For 8 crystals of two elements, SIESTA 5.4.2 calculations at the vdW-DF-cx level give the maximum atomic spin moment, degree of spin polarisation near the Fermi level and density of states near the Fermi level shown below. The geometries come from an earlier relaxation with PBE. Mean atomic mass comes from the formula, not from the calculations.

| crystal | structure | max. spin moment of an atom (μB) | degree of spin polarisation (%) | mean atomic mass (u) | DOS within 0.2 eV of the Fermi level (states/eV per atom) |
|---|---|---|---|---|---|
| MnPt3 | Cu3Au type | 3.74 | 21.6 | 160.0 | 0.815 |
| MnPd3 | Cu3Au type | 3.90 | 11.9 | 93.5 | 0.958 |
| Fe3Pt | Cu3Au type | 2.69 | 65.5 | 90.7 | 1.075 |
| NiPd | Pmmn | 0.79 | 80.3 | 82.6 | 1.677 |
| Co3Cu2 | Immm | 1.59 | 68.9 | 60.8 | 1.063 |
| Fe3Ni2 | Immm | 2.60 | 52.8 | 57.0 | 0.867 |
| CrO2 | P4_2/mnm | 2.05 | 100.0 | 28.0 | 0.234 |
| VO2 | P4_2/mnm | 1.02 | 93.5 | 27.6 | 0.509 |

A higher degree of spin polarisation near the Fermi level tends to go with a smaller maximum atomic spin moment. Against this tendency, the degree of spin polarisation near the Fermi level of CrO2 exceeds that of NiPd (100.0 % against 80.3 %), while its maximum atomic spin moment is larger: 2.05 μB against 0.79 μB.